**Calculated defect formation energy and maximum shift of a host atom for arsenic vacancies**

Calculated with PBEsol in VASP: defect formation energy and maximum shift of a host atom of 19 arsenic vacancies.

```
crystal,crystal structure,defect,defect formation energy (eV),max. shift of a host atom (Å)
BAsO4,I-4,"As vacancy, cell of 29 atoms",8.6,1.05
B5SbAs4,R3m,"As vacancy (site 2 of 4), cell of 29 atoms",5.8,0.19
Al5Ga3As8,Cm,"As vacancy (site 6 of 6), cell of 31 atoms",3.7,0.49
Al2GaAs3,P3m1,"As vacancy (next to 3 Al and 1 Ga), cell of 23 atoms",3.6,0.64
GaAlAs2,Cm,"As vacancy (site 6 of 8), cell of 31 atoms",3.3,0.60
Al2Ga2AsP3,Amm2,"As vacancy, cell of 31 atoms",3.3,0.30
Al4GaAs2P3,R3m,"As vacancy (next to 1 Al and 3 Ga), cell of 29 atoms",3.3,0.37
BaAgAs,P6_3/mmc,"As vacancy, cell of 23 atoms",3.1,0.03
AlGaInAs3,Imm2,"As vacancy (next to 2 Al and 2 In), cell of 29 atoms",2.9,0.57
Ca2AuAs,Immm,"As vacancy, −3% biaxial strain in the (110) plane, cell of 31 atoms",2.5,0.13
In3SbAs2,P3m1,"As vacancy (site 1 of 4), cell of 35 atoms",2.3,0.55
Be2Si2As3P,Pm,"As vacancy (site 2 of 3), cell of 31 atoms",2.3,0.43
AlIn4SbAs4,R3m,"As vacancy (site 4 of 4), cell of 29 atoms",2.3,0.48
GaIn4As5,R3m,"As vacancy (site 5 of 5), cell of 29 atoms",2.2,0.45
ZnSiSbAs,R3m,"As vacancy, cell of 27 atoms",2.1,0.53
RbZn4As3,P4/mmm,"As vacancy (8-fold site), cell of 31 atoms",1.4,0.27
Ga4AsN3,P-43m,"As vacancy, cell of 31 atoms",0.8,0.21
GaInBAs3,P3m1,"As vacancy (next to 3 B and 1 In), cell of 23 atoms",0.7,1.14
Ga2AsN,R3m,"As vacancy, cell of 27 atoms",0.1,0.47
```

The defect formation energy ranges from 0.1 eV for the As vacancy in Ga2AsN to 8.6 eV for the As vacancy in BAsO4. Here the maximum shift of a host atom varies without a clear connection to the defect formation energy. Of the crystals listed, 3 contain boron. For them the defect formation energy averages 5.0 eV. The remaining crystals average 2.5 eV. The defects are neutral. Their energies refer to atoms exchanged with the pure elements.